This table holds calculated values of the ionisation energy, minimum direct gap and surface energy for 8 films with (11-20) faces. All calculations used PBE and were run in VASP.

| crystal | crystal structure | film | ionisation energy (eV) | minimum direct gap (eV) | surface energy (J/m²) |
|---|---|---|---|---|---|
| LiGaS2(11-20) | R3m | 5.4 Å | 6.08 | 2.42 | 0.228 |
| MgZn3Te2S2(11-20) | P3m1 | 4.2 Å | 5.76 | 2.76 | 0.202 |
| Zn4CdTeS4(11-20) | R3m | 6.0 Å | 5.68 | 1.91 | 0.283 |
| MgHgTeSe(11-20) | R3m | 9.0 Å | 5.50 | 1.40 | 0.196 |
| LiGaSe2(11-20) | R3m | 16.2 Å | 5.48 | 0.69 | 0.177 |
| Al4InAs2P3(11-20) | R3m | 6.0 Å | 5.45 | 0.53 | 0.765 |
| SnPbTeSe(11-20) | R3m | 4.5 Å | 4.67 | 1.26 | 0.153 |
| Ga3Sb2As(11-20) | P3m1 | 8.6 Å | 4.65 | 0.82 | 0.430 |

The highest ionisation energy belongs to LiGaS2(11-20), at 6.08 eV. The lowest belongs to Ga3Sb2As(11-20), at 4.65 eV. The ionisation energy and the minimum direct gap broadly follow each other in this table: where one is higher, the other is mostly larger. Against the tendency, the minimum direct gap of LiGaSe2(11-20) is smaller than that of SnPbTeSe(11-20) (0.69 eV against 1.26 eV), even though LiGaSe2(11-20) has the higher ionisation energy (5.48 eV against 4.67 eV). Al4InAs2P3(11-20) and Ga3Sb2As(11-20) are another exception. Al4InAs2P3(11-20) has the higher ionisation energy (5.45 eV against 4.65 eV), yet its minimum direct gap is smaller than that of Ga3Sb2As(11-20) (0.53 eV against 0.82 eV). Averaged over the 3 crystals that contain sulfur, the ionisation energy is 5.84 eV. For the rest it is 5.15 eV.